**Crystals of space group R-3m: mean nearest-neighbour distance, Debye temperature, elastic constant C33 and elastic constant C44**

The following table presents calculated values of the mean nearest-neighbour distance, Debye temperature, elastic constant C33 and elastic constant C44 for 10 crystals of space group R-3m. The calculations were performed in UPET with PET-MAD-S 1.6.

| crystal | mean nearest-neighbour distance (Å) | elastic Debye temperature (K) | C33 (GPa) | C44 (GPa) |
|---|---|---|---|---|
| Pb2SeS | 3.02 | 194.8 | 70.07 | 39 |
| Mg4Al3In | 3.00 | 369.1 | 103.43 | 31 |
| NaYS2 | 2.79 | 378.6 | 74.59 | 29 |
| ZrMoSi2 | 2.55 | 393.4 | 194.07 | 117 |
| Hf5CN4 | 2.26 | 470.9 | 363.77 | 179 |
| Ta4MoC5 | 2.21 | 484.0 | 383.53 | 210 |
| Zr5SiN8 | 2.05 | 558.4 | 321.37 | 59 |
| Hf3Ti4N7 | 2.18 | 594.4 | 391.30 | 185 |
| HfGe5N8 | 1.94 | 681.4 | 440.47 | 140 |
| ScAlN2 | 2.11 | 977.3 | 515.90 | 159 |

In most cases, a larger mean nearest-neighbour distance is accompanied by a lower Debye temperature. Hf3Ti4N7 departs from this tendency: its mean nearest-neighbour distance is larger than that of Zr5SiN8 (2.18 Å against 2.05 Å), yet its Debye temperature is higher (594.4 K against 558.4 K). Of the crystals in the table, Pb2SeS has the largest mean nearest-neighbour distance (3.02 Å) and HfGe5N8 the smallest (1.94 Å).